**Computed outward shift of the neighbours, defect formation energy and maximum shift of a host atom for point defects in crystals that contain tellurium**

The table below lists 7 point defects in crystals that contain tellurium with their outward shift of the neighbours, defect formation energy and maximum shift of a host atom, all calculated with rVV10 in the unnamed code.

```
crystal     crystal structure                                                             defect  mean outward shift of neighbours (Å)  defect formation energy (eV)  max. shift of a host atom (Å)
WMo3Te8                 P-6m2                  Mo-on-Te antisite (site 4 of 4), cell of 36 atoms                                  -0.2                           3.8                          0.150
WMoTe3S                  P3m1                                       Mo vacancy, cell of 23 atoms                                   0.0                           3.2                          0.173
WMo3Te6Se2                  –  Mo vacancy (next to 2 Mo, 1 Se and 5 Te), sheet, cell of 23 atoms                                   0.0                           2.1                          0.437
Bi4Te3Se3                 R3m                         Se vacancy (site 1 of 3), cell of 29 atoms                                  -0.1                           2.0                          0.169
ZrMoTe4                P2_1/m                         Te vacancy (site 4 of 4), cell of 23 atoms                                   0.1                           1.9                          0.204
P8TeSe3                  P3m1                          P vacancy (site 5 of 8), cell of 47 atoms                                   0.3                           1.1                          0.679
W4Te3Se5                   Cm                  Se-on-Te antisite (site 1 of 3), cell of 24 atoms                                   0.0                          -0.7                          0.048
```

- There is a tendency for the maximum shift of a host atom to be larger where the outward shift of the neighbours is larger.
- The trend breaks for the Se-on-Te antisite in W4Te3Se5 and the Se vacancy in Bi4Te3Se3. Although the Se-on-Te antisite in W4Te3Se5 has the larger outward shift of the neighbours of the two (0.0 Å and -0.1 Å), its maximum shift of a host atom is smaller, at 0.048 Å against 0.169 Å.
- The extremes of the maximum shift of a host atom are the P vacancy in P8TeSe3 at 0.679 Å and the Se-on-Te antisite in W4Te3Se5 at 0.048 Å.

All defects here are neutral. Their energies refer to atoms exchanged with the pure elements.